Table of elastic constant C12 and band gap for crystals of space group Fm-3m that contain fluorine

Below are elastic constant C12 and band gap for 18 crystals of space group Fm-3m that contain fluorine. Every value is a calculated result. The calculations used PBEsol and were run in VASP.

```
crystal	C12 (GPa)	band gap (eV)
Ag2SiF6	39.42	2.2
Cs2MnF6	13.84	2.5
K2NaScF6	19.84	6.9
Na2MnF6	21.08	2.4
K2SiF6	16.05	7.5
CaSiF6	14.90	7.5
HfVF6	13.40	1.5
Cs2NiF6	14.39	1.6
Rb2NaInF6	21.67	5.4
K2GaAgF6	38.44	2.0
K2NaInF6	19.36	5.4
Cs2PdF6	12.53	2.3
Cs2ScAgF6	40.57	3.5
Cs2AlAgF6	48.54	3.4
NaPF6	5.91	7.2
Rb2SiF6	15.10	7.3
KSbF6	2.96	5.4
K2SnF6	12.37	5.4
```

The elastic constant C12 is highest for Cs2AlAgF6 (48.54 GPa) and lowest for KSbF6 (2.96 GPa). Knowing the elastic constant C12 of a crystal in this table says little about its band gap. Averaged over the 4 crystals that contain silver, the elastic constant C12 is 41.74 GPa. Averaged over the others, it is 14.53 GPa. Cs2PdF6 and K2SnF6 stand close together in elastic constant C12, at 12.53 GPa and 12.37 GPa. In band gap they are clearly apart, at 2.3 eV and 5.4 eV. The band gaps here were calculated with PBEsol. Such band gaps are usually smaller than measured ones.